## Table of elastic constant C33, minimum optical phonon frequency, elastic constant C12 and shear modulus for crystals of space group I4_1/amd

This table gives the elastic constant C33, minimum optical phonon frequency, elastic constant C12 and shear modulus of 14 crystals of space group I4_1/amd as calculated with PET-OMAD-S in UPET 0.3.1.

```
crystal  C33 (GPa)  min. optical phonon at Γ (cm⁻¹)  C12 (GPa)  shear modulus (GPa)
HfTiC2      536.35                              164      112.1               157.89
YPO4        356.89                              110       32.8                65.33
ZrCO4       572.29                              124       27.2               116.85
LuVO4       256.75                               89       61.2                48.61
Sn          103.70                               41       63.6                11.78
LuAsO4      311.94                               96       54.0                55.26
CaCrO4      181.59                               56       23.9                31.31
InPO4       384.45                               95       41.3                62.34
ZrHfN2      561.62                              134      101.7               145.66
SrSi2       157.16                              120       32.4                37.87
TiAl        182.97                              175      130.2                42.73
HfSiO4      471.81                              146       63.5               107.62
ZrSiO4      448.78                              137       63.0                99.40
TiNbC2      534.15                              220      109.0               155.24
```

The shear modulus and the minimum optical phonon frequency move mostly in the same direction: a higher shear modulus usually goes with a higher minimum optical phonon frequency. ZrCO4 and TiAl go against this tendency: ZrCO4 has the higher shear modulus (116.85 GPa against 42.73 GPa), yet its minimum optical phonon frequency is lower, 124 cm⁻¹ against 175 cm⁻¹. Another case of this kind involves InPO4 and SrSi2. Although InPO4 has the higher shear modulus of the two, 62.34 GPa compared with 37.87 GPa, its minimum optical phonon frequency of 95 cm⁻¹ is lower than the value of 120 cm⁻¹ found for SrSi2.